Each row gives the calculated volume per atom, band gap, formation energy and density for one of 6 crystals of space group Cm. The calculations used r2SCAN, run in VASP.

\begin{tabular}{lrrrr}
\hline
crystal & volume per atom (Å³) & band gap (eV) & formation energy (eV/atom) & density (g/cm³) \\
\hline
Sn5C3 & 20.4 & 0.000 & 0.9138 & 6.4 \\
Cu5AuSn4Bi2 & 20.3 & 0.000 & 0.0345 & 9.6 \\
SiGe11 & 22.6 & 0.477 & 0.0041 & 5.1 \\
Al3GaP4 & 20.4 & 1.914 & -0.6893 & 2.8 \\
Cs4Bi2AsCl3 & 49.0 & 0.239 & -1.2146 & 3.8 \\
ZrTaNb4N6 & 11.1 & 0.000 & -1.3894 & 9.1 \\
\hline
\end{tabular}

The volume per atom ranges from 11.1 Å³ for ZrTaNb4N6 to 49.0 Å³ for Cs4Bi2AsCl3. The density and the volume per atom broadly move in opposite directions across the table. An exception is SiGe11. With a higher density than Al3GaP4 (5.1 g/cm³ and 2.8 g/cm³), it has the larger volume per atom (22.6 Å³ and 20.4 Å³). With a mean atomic mass of 69 u against 34 u for Al3GaP4, SiGe11 is the denser of the two. Its larger volume per atom does not offset this. Density is the ratio of mean atomic mass to volume per atom.